Calculated formation energies of crystals that contain tungsten

For 12 crystals that contain tungsten, the formation energies were calculated with PBEsol using GPAW and are given below. The mean atomic mass follows from the composition and is therefore not a calculated result.

| crystal | structure | mean atomic mass (u) | formation energy (eV/atom) |
|---|---|---|---|
| MnW | CsCl type | 119 | 0.120 |
| Ta3W5 | Pmmm | 183 | -0.081 |
| AlCo4W | F-43m | 74 | -0.083 |
| NbWC | Pmn2_1 | 96 | -0.387 |
| TaW3Si8 | Immm | 80 | -0.453 |
| Cr2WB3 | C2/m | 53 | -0.494 |
| NbWSi4 | P2_1/m | 65 | -0.508 |
| Ta2W2CN3 | Fmm2 | 98 | -0.819 |
| ZrWN2 | P-6 | 76 | -1.076 |
| ZrWGe4O8 | P2/m | 50 | -1.736 |
| WMoO6 | P4/nmm | 47 | -2.068 |
| TiNb2WO8 | Pm | 45 | -2.558 |

Crystals with a higher formation energy tend to have a higher mean atomic mass as well. An exception is formed by AlCo4W and Ta2W2CN3: AlCo4W has the higher formation energy (-0.083 eV/atom against -0.819 eV/atom), yet its mean atomic mass is lower (74 u against 98 u). Likewise, Cr2WB3 is found to have a higher formation energy than ZrWN2, -0.494 eV/atom as opposed to -1.076 eV/atom, while its mean atomic mass is nevertheless lower, with 53 u for Cr2WB3 and 76 u for ZrWN2. Values of formation energy extend from -2.558 eV/atom, calculated for TiNb2WO8, up to 0.120 eV/atom, calculated for MnW.